## Mean nearest-neighbour distance and lattice parameter c for a set of crystals of space group P-4m2 that contain ruthenium

The mean nearest-neighbour distance and lattice parameter c in this table were calculated for 9 crystals of space group P-4m2 that contain ruthenium with PBEsol. The calculations were run in GPAW 26.7.0.

```
crystal     mean nearest-neighbour distance (Å)   c (Å)
TiTaCo3Ru3                                 2.61  7.4262
TaNbCo3Ru3                                 2.62  7.4225
Nb2Co3Ru3                                  2.61  7.4176
ScZrNi3Ru3                                 2.65  7.4080
TaCo3Ru3Mo                                 2.62  7.3850
NbCo3Cu3Ru                                 2.56  7.3246
Co2Ni3Ru3                                  2.52  7.2543
Al2Ni2CuRu                                 2.39  5.2163
Al2RuMo5                                   2.51  4.9161
```

Among these crystals, TiTaCo3Ru3 has the largest lattice parameter c, at 7.4262 Å, and Al2RuMo5 the smallest, at 4.9161 Å. The mean nearest-neighbour distance and the lattice parameter c tend to rise together: a larger mean nearest-neighbour distance usually comes with a larger lattice parameter c. ScZrNi3Ru3 goes against this trend. Its mean nearest-neighbour distance is larger than that of TiTaCo3Ru3, 2.65 Å against 2.61 Å. Yet its lattice parameter c is smaller, 7.4080 Å against 7.4262 Å. Co2Ni3Ru3 and Al2RuMo5 differ little in mean nearest-neighbour distance (2.52 Å and 2.51 Å) but clearly in lattice parameter c (7.2543 Å and 4.9161 Å). Averaged over the 6 crystals that contain cobalt, the lattice parameter c is 7.3717 Å, compared with 5.8468 Å for the rest.